Shear modulus, band gap, elastic constant C11 and effective hole mass of crystals that contain gallium

Calculated data: shear modulus, band gap, elastic constant C11 and effective hole mass of 18 crystals that contain gallium. Method: r2SCAN. Program: unnamed code.

| crystal | structure | shear modulus (GPa) | band gap (eV) | C11 (GPa) | hole mass (mₑ) |
|---|---|---|---|---|---|
| AlGa2N3 | I-4m2 | 118.30 | 2.927 | 397.3 | 0.516 |
| Ga2MoO6 | P4_2/mnm | 103.83 | 1.007 | 281.4 | 1.709 |
| ScAlGa2O6 | R3 | 101.86 | 4.782 | 394.3 | 1.898 |
| ScGa2InO6 | P-3m1 | 87.40 | 2.816 | 307.9 | 2.354 |
| Lu3GaO6 | R-3 | 72.77 | 4.439 | 294.6 | 2.033 |
| ZnGa2SiAs4 | I-42m | 48.18 | 1.281 | 120.0 | 0.185 |
| Ga2CuPSe2 | I-4m2 | 38.29 | 0.563 | 136.6 | 0.246 |
| GaIn5P6 | P31m | 36.75 | 1.181 | 123.6 | 0.220 |
| AlGa2In3As6 | P3m1 | 34.67 | 0.352 | 112.7 | 0.107 |
| GaInS3 | R32 | 29.73 | 0.896 | 143.0 | 0.660 |
| ZnAlGaSe4 | I-4 | 27.33 | 2.545 | 65.1 | 0.404 |
| AgGaS2 | P3m1 | 21.48 | 1.228 | 113.1 | 0.562 |
| MgGaInS4 | R3m | 18.31 | 1.221 | 97.6 | 1.198 |
| MgGa2Te4 | I-4 | 16.83 | 1.847 | 43.4 | 0.344 |
| GaInCdTe4 | I-4 | 16.23 | 1.462 | 41.6 | 0.275 |
| MgGaInTe4 | I-4 | 15.66 | 1.795 | 40.1 | 0.315 |
| LiGaTe2 | I-42d | 14.54 | 2.083 | 42.9 | 0.363 |
| Ca2GaAgSe4 | I-42m | 5.51 | 1.749 | 47.0 | 2.135 |

The elastic constant C11 follows the shear modulus in most cases. A higher shear modulus tends to mean a higher elastic constant C11. An example that breaks the trend is ZnGa2SiAs4, whose shear modulus of 48.18 GPa is higher than the 29.73 GPa of GaInS3, but whose elastic constant C11 of 120.0 GPa is lower than the 143.0 GPa of GaInS3.

Crystals that contain oxygen number 4. On average their shear modulus is 91.47 GPa. For the remaining crystals it is 31.56 GPa. AlGa2N3 has the highest shear modulus in the table, 118.30 GPa. Ca2GaAgSe4 has the lowest shear modulus, 5.51 GPa.